For 7 films with (110) faces we calculated the ionisation energy, minimum direct gap and electron affinity with PBE, using the unnamed code, and collected the results in the table below.

```json
[
  {"crystal": "CsCl(110)", "crystal structure": "–", "film": "14 Å, Cl at the surface", "ionisation energy (eV)": 5.337, "minimum direct gap (eV)": 4.33, "electron affinity (eV)": 1.0},
  {"crystal": "Ba2YNbO6(110)", "crystal structure": "Fm-3m", "film": "9.0 Å", "ionisation energy (eV)": 5.306, "minimum direct gap (eV)": 2.36, "electron affinity (eV)": 2.9},
  {"crystal": "C(110)", "crystal structure": "diamond", "film": "8.8 Å, H-capped", "ionisation energy (eV)": 3.135, "minimum direct gap (eV)": 2.12, "electron affinity (eV)": 1.0},
  {"crystal": "CdTe(110)", "crystal structure": "zinc blende", "film": "9.4 Å", "ionisation energy (eV)": 5.320, "minimum direct gap (eV)": 1.39, "electron affinity (eV)": 3.9},
  {"crystal": "InCuSe2(110)", "crystal structure": "I-42d", "film": "4.1 Å", "ionisation energy (eV)": 5.255, "minimum direct gap (eV)": 1.18, "electron affinity (eV)": 4.1},
  {"crystal": "Ge(110)", "crystal structure": "diamond", "film": "14.3 Å, H-capped", "ionisation energy (eV)": 4.316, "minimum direct gap (eV)": 0.55, "electron affinity (eV)": 3.9},
  {"crystal": "ZnGeP2(110)", "crystal structure": "I-42d", "film": "5.8 Å", "ionisation energy (eV)": 5.412, "minimum direct gap (eV)": 0.47, "electron affinity (eV)": 5.1}
]
```

Across the table, a larger electron affinity tends to go with a smaller minimum direct gap. Ba2YNbO6(110) and C(110) go against this tendency. Ba2YNbO6(110) has the larger electron affinity of the two (2.9 eV against 1.0 eV), yet its minimum direct gap (2.36 eV) is larger than that of C(110) (2.12 eV). CsCl(110) has the largest minimum direct gap in the table, at 4.33 eV. The smallest minimum direct gap belongs to ZnGeP2(110), at 0.47 eV.